The table lists distance to the site's neighbours and change in volume per atom for 19 point defects in crystals that contain gold, calculated at the LDA level with VASP.

| crystal | crystal structure | defect | mean distance to neighbours (Å) | change in volume (%) |
|---|---|---|---|---|
| AgAuF4 | I4/mcm | Zn-doped, cell of 24 atoms | 2.1628 | -4.244 |
| NiCu2Au | P2/m | 25% Li | 2.5414 | -3.158 |
| Ni4AgAuSn4 | Pm | 25% As | 2.4003 | -3.144 |
| Ti3Au | Pm-3n | 25% Ni | 2.7189 | -2.479 |
| AuSn | NiAs type | 12.5% Cu | 2.7200 | -2.381 |
| Au5Sn | R32 | Al-doped, cell of 24 atoms | 2.8388 | -1.601 |
| AgAu2Sn | P-6m2 | Al-doped, cell of 32 atoms | 2.6204 | -1.254 |
| InCoCuAu | F-43m | 25% Al | 2.5157 | -1.250 |
| CuAu2Sn3 | Cmc2_1 | 8.33% As | 2.7241 | -1.016 |
| LaAuSb2 | P4/nmm | 12.5% Y | 3.2692 | -0.994 |
| AuPd | R-3m | Pt-doped, cell of 32 atoms | 2.7757 | -0.336 |
| TiAu | P4/nmm | 25% Ag | 2.9411 | -0.319 |
| BaLaAuSi3 | Amm2 | As-doped, cell of 24 atoms | 2.5647 | 0.396 |
| Ag2Au2PdSb | P-4m2 | 12.5% Cd | 2.8017 | 0.501 |
| Hf2Al3Au | R-3m | 25% Zr | 3.0957 | 0.599 |
| TiAu4 | I4/m | 25% Ta | 2.8358 | 0.668 |
| Ba2AgAuBi2 | P-6m2 | Pb-doped, cell of 24 atoms | 3.0112 | 2.397 |
| Au | fcc | 12.5% In | 2.8916 | 2.512 |
| CsRb3Au4 | P4/mmm | 25% Cd | 3.7839 | 7.726 |

CsRb3Au4 with 25% Cd has the largest distance to the site's neighbours (3.7839 Å), Zn-doped AgAuF4 the smallest (2.1628 Å). Change in volume per atom and distance to the site's neighbours tend to increase together across the table. As-doped BaLaAuSi3 and Al-doped Au5Sn run against this trend. The change in volume per atom of As-doped BaLaAuSi3 is larger (0.396 % against -1.601 %), but its distance to the site's neighbours is smaller (2.5647 Å against 2.8388 Å).